Calculated mean nearest-neighbour distance and elastic constant C44 for crystals with the fcc structure

I calculated the mean nearest-neighbour distance and elastic constant C44 of 14 crystals with the fcc structure with PET-MAD-S 1.6, using UPET, and the values are collected in the table below.

```
crystal  mean nearest-neighbour distance (Å)  C44 (GPa)
In                                      3.32       2.97
Sb                                      3.37       4.57
Ca                                      3.94      18.72
Lu                                      3.42      25.20
Au                                      2.93      26.44
Mg                                      3.19      28.18
Pt                                      2.79      36.50
Ag                                      2.91      43.40
Zr                                      3.22      44.77
Th                                      3.51      45.25
Hf                                      3.17      61.86
Cu                                      2.53      66.26
Ir                                      2.72     206.35
Re                                      2.75     211.98
```

I see a general trend: a higher elastic constant C44 usually comes with a smaller mean nearest-neighbour distance. Compare Th with Au. The elastic constant C44 of Th is 45.25 GPa, that of Au 26.44 GPa, but the mean nearest-neighbour distance of Th, 3.51 Å, is larger than that of Au, 2.93 Å. The spread in mean nearest-neighbour distance is set by Ca, at 3.94 Å, and Cu, at 2.53 Å.